## Crystals of space group Pm: formation energy, density and volume per atom

The following table gives formation energy, density and volume per atom for 15 crystals of space group Pm. The values were obtained from LDA calculations performed with SIESTA. The mean atomic mass is not a calculated result but follows directly from the chemical formula.

| crystal | formation energy (eV/atom) | mean atomic mass (u) | density (g/cm³) | volume per atom (Å³) |
|---|---|---|---|---|
| Si3Sn3N8 | -0.7072 | 39 | 5.03 | 13.0 |
| Sb4Te2SeS3 | -0.2937 | 92 | 5.78 | 26.3 |
| Zn5HgSe6 | -0.4887 | 83 | 5.94 | 23.3 |
| Mo4Se5S3 | -0.8633 | 73 | 6.41 | 18.9 |
| Ti2NbWO8 | -3.0943 | 42 | 6.50 | 10.6 |
| ZrHf3Se3S5 | -1.6942 | 85 | 6.60 | 21.5 |
| Nb2Bi2TeSe7 | -0.4757 | 107 | 6.82 | 26.1 |
| CoNi3Si3Ge | -0.5546 | 49 | 6.90 | 11.8 |
| ZrMoTe2Se2 | -0.6642 | 100 | 7.06 | 23.5 |
| ReW2MoS8 | -0.9070 | 76 | 7.30 | 17.2 |
| TaPtAs2Br2 | -0.4609 | 114 | 8.82 | 21.5 |
| WMoTe4 | -0.1373 | 132 | 8.87 | 24.7 |
| Hf2NbWO8 | -3.2251 | 63 | 9.02 | 11.7 |
| Ni3PtSi2Ge2 | -0.4716 | 72 | 9.11 | 13.0 |
| ZrHfIrP | -1.1248 | 123 | 11.94 | 17.1 |

Volume per atom and mean atomic mass broadly go together in this set, with a larger volume per atom usually matched by a higher mean atomic mass. The tendency does not hold for Zn5HgSe6 and ZrHfIrP. Although Zn5HgSe6 has a larger volume per atom (23.3 Å³, against 17.1 Å³ for ZrHfIrP), its mean atomic mass of 83 u is lower than the 123 u of ZrHfIrP. The largest volume per atom in the table belongs to Sb4Te2SeS3 (26.3 Å³). The smallest belongs to Ti2NbWO8 (10.6 Å³).